This table gives the density of states near the Fermi level, density and lattice parameter a of 6 crystals of space group P4mm that contain silicon, as obtained from LDA calculations carried out in SIESTA.

| crystal | DOS within 0.2 eV of the Fermi level (states/eV per atom) | density (g/cm³) | a (Å) |
|---|---|---|---|
| CdCoIrSi | 0.5 | 12.327 | 2.8146 |
| CoRuSiGe | 0.7 | 8.669 | 3.0936 |
| CoPdSiGe | 0.6 | 8.536 | 3.2093 |
| TiWSi2Ge2 | 0.3 | 8.449 | 3.2285 |
| WMoSi2Ge2 | 0.2 | 9.557 | 3.2360 |
| TaWSi2Ge2 | 0.2 | 10.896 | 3.2609 |

Looking down the table, one sees that the lattice parameter a mostly runs opposite to the density of states near the Fermi level: crystals with a higher density of states near the Fermi level usually have a smaller lattice parameter a. The trend does not hold for CoRuSiGe and CdCoIrSi. Although CoRuSiGe has the higher density of states near the Fermi level of the two (0.7 states/eV per atom against 0.5 states/eV per atom), its lattice parameter a is larger than that of CdCoIrSi (3.0936 Å against 2.8146 Å). The mean lattice parameter a is 3.2418 Å for the 3 crystals that contain tungsten and 3.0392 Å for all other entries.